The table below gathers 7 iridium-doped crystals and gives their distance to the site's neighbours, maximum atomic spin moment and change in volume per atom, all calculated with r2SCAN in VASP 6.6.1.

```
crystal    crystal structure                      defect  mean distance to neighbours (Å)  max. spin moment of an atom (μB)  change in volume (%)
SnS2                   Fd-3m  Ir-doped, cell of 24 atoms                           2.3797                               0.4                -1.138
LiLa2FeO6                R-3  Ir-doped, cell of 40 atoms                           1.9550                               2.5                 2.083
AlFeCo2              Heusler  Ir-doped, cell of 32 atoms                           2.5168                               2.9                 1.613
LuYTa2O8                  C2  Ir-doped, cell of 24 atoms                           1.9334                               1.1                -0.067
LiRhF6                   R-3  Ir-doped, cell of 32 atoms                           1.8831                               1.5                 1.008
TaCo2            cubic Laves  Ir-doped, cell of 24 atoms                           2.4729                               1.6                 1.759
ZnS                 wurtzite  Ir-doped, cell of 36 atoms                           2.3628                               1.8                 0.289
```

Broadly speaking, a larger change in volume per atom goes hand in hand with a larger maximum atomic spin moment in this table. Ir-doped LiLa2FeO6 and Ir-doped AlFeCo2 go against the tendency: Ir-doped LiLa2FeO6 has the larger change in volume per atom of the two (2.083 % against 1.613 %), while its maximum atomic spin moment is smaller (2.5 μB against 2.9 μB). Of all the crystals listed, Ir-doped LiLa2FeO6 has the largest change in volume per atom, namely 2.083 %, and Ir-doped SnS2 the smallest, namely -1.138 %.